For 11 crystals of space group P2 we computed the band gaps at the WC level in GPAW 26.7.0. The results are given in the following table. We took structures that had already been relaxed with PBE. Unlike the other columns, the mean atomic mass is simply worked out from the formula.

```
crystal     band gap (eV)  mean atomic mass (u)
HfSiGeS6             1.38                  52.4
Y2TaNbO8             3.52                  48.3
SiGeSnO6             2.75                  35.0
HfSiGeSe6            0.64                  83.7
TaVMoSi6             0.00                  55.2
Ag2Si2O5             1.07                  39.1
HfSiGeO6             4.43                  41.7
HfVMoSi6             0.00                  54.9
YTaNbAlO8            3.34                  43.1
Hf2TiGeO8            2.88                  50.5
HfTiSi2Ge2           0.00                  71.3
```

Going down the group in the series HfSiGeO6 4.43 eV, HfSiGeS6 1.38 eV, HfSiGeSe6 0.64 eV, the band gap decreases at every step. On the whole, the mean atomic mass goes down as the band gap goes up: where the band gap is larger, the mean atomic mass is mostly lower. For Y2TaNbO8 against SiGeSnO6 it works the other way: the larger band gap belongs to Y2TaNbO8 (3.52 eV against 2.75 eV), but the mean atomic mass of Y2TaNbO8 is higher (48.3 u against 35.0 u). The 6 crystals that contain oxygen have a mean band gap of 3.00 eV, compared with 0.40 eV for the others.

Band gaps calculated with WC are usually smaller than measured ones.